### Calculated formation energy, density of states near the Fermi level and Fermi velocity of crystals of space group I4/mmm

The following data cover 8 crystals of space group I4/mmm. Their formation energy, density of states near the Fermi level and Fermi velocity were calculated with PBE, using CP2K. The mean atomic mass is not a calculated result but follows from the formula.

| crystal | mean atomic mass (u) | formation energy (eV/atom) | DOS within 0.2 eV of the Fermi level (states/eV per atom) | mean Fermi velocity (×10⁵ m/s) |
|---|---|---|---|---|
| LiZn2Tl | 85.5 | -0.0091 | 0.319 | 11.076 |
| LiTlPd2 | 106.0 | -0.3408 | 0.256 | 9.632 |
| Li3Zn | 21.5 | -0.1091 | 0.396 | 8.195 |
| TaGe2 | 108.7 | -0.1368 | 0.291 | 7.716 |
| Re2Si | 133.5 | -0.1714 | 0.419 | 6.333 |
| Ti3Nb | 59.1 | 0.0790 | 1.667 | 2.309 |
| TiAl2Ni | 40.1 | -0.3148 | 0.994 | 2.271 |
| Ni3Os | 91.6 | 0.1325 | 1.351 | 2.212 |

- Of the crystals listed, LiZn2Tl has the highest Fermi velocity (11.076 ×10⁵ m/s) and Ni3Os the lowest Fermi velocity (2.212 ×10⁵ m/s).
- On the whole, a higher density of states near the Fermi level goes with a lower Fermi velocity.
- The tendency does not hold for LiZn2Tl and LiTlPd2. Here the crystal with the higher density of states near the Fermi level, LiZn2Tl (0.319 states/eV per atom against 0.256 states/eV per atom), has the higher Fermi velocity (11.076 ×10⁵ m/s against 9.632 ×10⁵ m/s).